# Band gap and surface energy across films that contain calcium

Band gap and surface energy, calculated with PBEsol in GPAW 26.7.0, for 10 films that contain calcium. Values are below.

| crystal | crystal structure | film | band gap (eV) | surface energy (J/m²) |
|---|---|---|---|---|
| CaF2(111) | fluorite | 15.6 Å | 6.84 | 0.416 |
| CaSnO3(0001) | R-3 | 15.2 Å | 3.04 | 0.855 |
| CaSe(110) | rock salt | 6.2 Å | 1.17 | 0.935 |
| CaCd2Sb2(10-11) | P-3m1 | 7.1 Å | 0.81 | 0.557 |
| CaH2(110) | fluorite | 11.4 Å | 0.54 | 0.637 |
| Ca2ZnAg(010) | Amm2 | 6.1 Å | 0.00 | 0.749 |
| CaLi2(10-10) | P6_3/mmc | 10.6 Å | 0.00 | 0.546 |
| Ca4Sb2Se(11-20) | P-6m2 | 9.9 Å | 0.00 | 0.461 |
| CaIn(100) | I4/mmm | 7.3 Å | 0.00 | 0.936 |
| CaAgP(10-10) | P-62m | 18.0 Å | 0.00 | 1.119 |

Surface energy and band gap do not follow each other here in any clear way.